### Calculated band gap, formation energy and mean nearest-neighbour distance of crystals that contain gallium

With r2SCAN in VASP 6.6.1, the band gap, formation energy and mean nearest-neighbour distance were calculated for 16 crystals that contain gallium. The table collects the results. No calculation is needed for the mean atomic mass, which follows from the formula alone.

| crystal | structure | band gap (eV) | mean atomic mass (u) | formation energy (eV/atom) | mean nearest-neighbour distance (Å) |
|---|---|---|---|---|---|
| Al2GaSb3 | Cc | 1.00 | 81.5 | -0.2366 | 2.66 |
| Ga4Sb3As | Cmmm | 0.00 | 89.9 | 0.2467 | 2.89 |
| Ga5In3As8 | Cm | 0.41 | 80.8 | -0.4146 | 2.49 |
| Al3GaB2N6 | P31m | 4.46 | 21.4 | -1.1951 | 1.71 |
| GaIn3 | Cmmm | 0.00 | 103.5 | 0.0696 | 3.15 |
| Ga6AsN5 | P31m | 1.40 | 46.9 | -0.4847 | 2.00 |
| AlGa3H12 | R-3m | 1.18 | 15.5 | 0.1565 | 1.73 |
| Ga3As2N | I-4m2 | 0.00 | 62.2 | -0.2554 | 2.25 |
| GaIn4N5 | I-4 | 0.20 | 59.9 | -0.2100 | 2.06 |
| AlGa4As5 | R3m | 1.11 | 68.0 | -0.4922 | 2.45 |
| Y3ScGa2N6 | Pmmm | 0.24 | 44.6 | -1.2362 | 2.32 |
| Al2GaTe3 | C2/m | 0.00 | 84.4 | -0.2526 | 2.85 |
| Ga4PN3 | P3m1 | 0.00 | 44.0 | -0.4256 | 2.00 |
| Ga2Ru | Fddd | 0.27 | 80.2 | -0.4434 | 2.56 |
| Ga4In3TlC6 | Pm | 0.00 | 64.3 | 0.8110 | 2.05 |
| Ga3AsP2 | Cm | 1.45 | 57.7 | -0.4835 | 2.37 |

At the top end of the mean nearest-neighbour distance range stands GaIn3 with 3.15 Å. The bottom end is Al3GaB2N6 with 1.71 Å. Crystals with a higher mean atomic mass mostly have a larger mean nearest-neighbour distance as well, though the rule does not hold for every pair. Against this tendency, Ga4In3TlC6 has a higher mean atomic mass than Y3ScGa2N6 (64.3 u against 44.6 u) but a smaller mean nearest-neighbour distance (2.05 Å against 2.32 Å).